Crystals that contain manganese: degrees of spin polarisation near the Fermi level

Here are 15 crystals that contain manganese with their degrees of spin polarisation near the Fermi level. These values come from WC calculations run in SIESTA. The mean atomic mass is listed for reference. It is fixed by the composition, not computed.

| crystal | structure | degree of spin polarisation (%) | mean atomic mass (u) |
|---|---|---|---|
| Mn3CoB4 | Pm | 30 | 33 |
| LaMnO3 | cubic perovskite | 27 | 48 |
| La2MnCoO6 | R-3 | 89 | 49 |
| Mn2Fe3Ni | P4/mmm | 3 | 56 |
| MnNi | CsCl type | 65 | 57 |
| MnFeCoNi | Pmmm | 36 | 57 |
| NbMnSi | P-62m | 37 | 59 |
| MnZn3 | Cu3Au type | 21 | 63 |
| Mn2Co2Ni3Pd | Pmm2 | 12 | 64 |
| Mn3Se2 | P4mm | 20 | 65 |
| MnInNi2 | Heusler | 34 | 72 |
| CaMn2Sb2 | P-3m1 | 44 | 79 |
| Mn2Cd2Te3Se | P3m1 | 6 | 100 |
| MnFeCo3Pt3 | R-3m | 44 | 109 |
| CaMn2Bi2 | P-3m1 | 56 | 114 |

Mean atomic mass and degree of spin polarisation near the Fermi level don't seem to be connected in any obvious way here. Compare Mn2Fe3Ni and MnNi. Their mean atomic mass is almost equal, 56 u and 57 u, while the degree of spin polarisation near the Fermi level is 3 % for Mn2Fe3Ni and 65 % for MnNi.